# Data set on point defects in crystals that contain selenium, with change in volume per atom and distance to the site's neighbours

The table lists change in volume per atom and distance to the site's neighbours for 9 point defects in crystals that contain selenium, all calculated with PET-OMAD-S in UPET 0.3.1.

| crystal | crystal structure | defect | change in volume (%) | mean distance to neighbours (Å) |
|---|---|---|---|---|
| Pb4TeSe3 | Cmmm | Sb-doped, cell of 32 atoms | −0.400 | 3.0801 |
| Pb5Se3S2 | C2/m | 11.1% Cl | 0.382 | 3.1462 |
| Cd4Te2SeS | Pmm2 | 25% Ag | −3.531 | 2.6512 |
| Cd2SeS | P3m1 | 6.25% Ga | −0.612 | 2.4169 |
| Cu3AsSe4 | I-42m | Ag-doped, cell of 32 atoms | 1.591 | 2.5442 |
| KMo3Se3 | P6_3/m | P-doped, cell of 28 atoms | −0.176 | 2.5051 |
| AlInAg2Se4 | I-4 | Ga-doped, cell of 32 atoms | 0.127 | 2.4272 |
| TiSnSe | P3m1 | Cl-doped, cell of 27 atoms | 0.002 | 2.4038 |
| MgZn4Te2Se3 | Cm | 6.67% As | 0.016 | 2.3821 |

Across these crystals, the distance to the site's neighbours showed no clear dependence on the change in volume per atom. The largest distance to the site's neighbours was found for Pb5Se3S2 with 11.1% Cl, at 3.1462 Å. The smallest distance to the site's neighbours was that of MgZn4Te2Se3 with 6.67% As, at 2.3821 Å.